# Elastic constant C33, shear modulus and mean nearest-neighbour distance for a set of crystals of three elements

For 13 crystals of three elements, we calculated elastic constant C33, shear modulus and mean nearest-neighbour distance with PBEsol+D3, using SIESTA. The results are given in the following table.

| crystal | C33 (GPa) | shear modulus (GPa) | mean nearest-neighbour distance (Å) |
|---|---|---|---|
| MgCdSe2 (R3m) | 76.5 | 13.56 | 2.5818 |
| Mg2Zn3O5 (R3m) | 218.9 | 36.73 | 1.9659 |
| GaAlN2 (P3m1) | 392.0 | 112.66 | 1.9066 |
| GaTlSe2 (I4/mcm) | 98.6 | 19.88 | 2.6448 |
| GaAlSb2 (P3m1) | 119.5 | 29.95 | 2.6546 |
| MgBe2N2 (P-3m1) | 456.5 | 190.93 | 1.8455 |
| Al2SeS (P6_3mc) | 51.5 | 22.38 | 2.3869 |
| Al2TeSe (R3m) | 41.7 | 18.21 | 2.5512 |
| ZnGeBr6 (R3) | 32.6 | 12.74 | 2.5324 |
| MgZnSe2 (R3m) | 97.7 | 17.95 | 2.4732 |
| SrCaS2 (P4/mmm) | 137.2 | 38.50 | 2.8933 |
| MgCdTe2 (R3m) | 61.5 | 11.72 | 2.7823 |
| CuAsN2 (I-42d) | 208.9 | 58.14 | 1.8976 |

The shear modulus and the elastic constant C33 tend to rise together: a higher shear modulus usually comes with a higher elastic constant C33. An exception is found in Al2SeS and MgZnSe2. The shear modulus is 22.38 GPa for Al2SeS and 17.95 GPa for MgZnSe2, so Al2SeS has the higher shear modulus, while its elastic constant C33, 51.5 GPa, is lower than that of MgZnSe2, 97.7 GPa. The same kind of deviation is seen between Al2TeSe and MgCdSe2. The shear modulus of Al2TeSe is higher than that of MgCdSe2 (18.21 GPa and 13.56 GPa), and yet the elastic constant C33 of Al2TeSe is lower, at 41.7 GPa against 76.5 GPa.